Minimum optical phonon frequency, density and elastic constant C12 across crystals that contain antimony

Below are 6 crystals that contain antimony. The minimum optical phonon frequency, density and elastic constant C12 shown for them are PET-OMat-S results from UPET.

\begin{tabular}{lrrr}
\hline
crystal & min. optical phonon at Γ (cm⁻¹) & density (g/cm³) & C12 (GPa) \\
\hline
GaInSb2 (P-4m2) & 41 & 5.35 & 16 \\
B2SbAs (P-4m2) & 156 & 5.61 & 24 \\
Al3Ga2Sb4P (R3m) & 37 & 4.36 & 31 \\
BaRu2Sb2S (P4/mmm) & -208 & 7.26 & 70 \\
YbAl2Sb2 (P-3m1) & 80 & 6.16 & 75 \\
Fe2Cu2SbAs (P4mm) & 86 & 8.09 & 93 \\
\hline
\end{tabular}

In the table, Fe2Cu2SbAs has the highest elastic constant C12. That value is 93 GPa. At the other end sits GaInSb2, with 16 GPa. Put the density next to the elastic constant C12. Where the density is higher, the elastic constant C12 is mostly higher as well. Not every pair follows this. For GaInSb2, the density is 5.35 g/cm³, above the 4.36 g/cm³ of Al3Ga2Sb4P. But the elastic constant C12 of GaInSb2 is 16 GPa, which is lower than the 31 GPa of Al3Ga2Sb4P. Here is how to read a minus sign in this table. It marks an imaginary phonon frequency. An imaginary frequency means the structure is not stable in this form. Whether all of these crystals can be made is a separate question. Calculations like these do not answer it. Some of the crystals exist only on paper.